## Results for crystals of space group I-4: mean nearest-neighbour distance and density

Collected below are the mean nearest-neighbour distance and density of 9 crystals of space group I-4, obtained from PET-OMat-S calculations carried out with UPET 0.3.1. As for the mean atomic mass, it follows from the formula alone and is not a product of the calculations.

| crystal | mean nearest-neighbour distance (Å) | mean atomic mass (u) | density (g/cm³) |
|---|---|---|---|
| MgCu2SnS4 | 2.35 | 49.8 | 3.93 |
| ZnCu2GeS4 | 2.30 | 49.2 | 4.29 |
| NaLaW2O8 | 1.95 | 54.8 | 6.32 |
| AlGaCu2Te4 | 2.61 | 91.8 | 5.42 |
| LiGe2BiP4 | 2.43 | 60.6 | 4.32 |
| KGe2BiP4 | 2.49 | 64.7 | 4.28 |
| NaGe2BiP4 | 2.46 | 62.6 | 4.28 |
| GaPSe4 | 2.28 | 69.4 | 4.09 |
| GaInCu2Te4 | 2.64 | 102.8 | 5.75 |

Of the crystals listed, GaInCu2Te4 has the largest mean nearest-neighbour distance, at 2.64 Å, and NaLaW2O8 the smallest, at 1.95 Å. Where the mean nearest-neighbour distance is larger, the mean atomic mass is usually higher too. The tendency is not without exceptions. Thus LiGe2BiP4 has a larger mean nearest-neighbour distance than GaPSe4 (2.43 Å against 2.28 Å), yet its mean atomic mass is lower: 60.6 u compared with 69.4 u.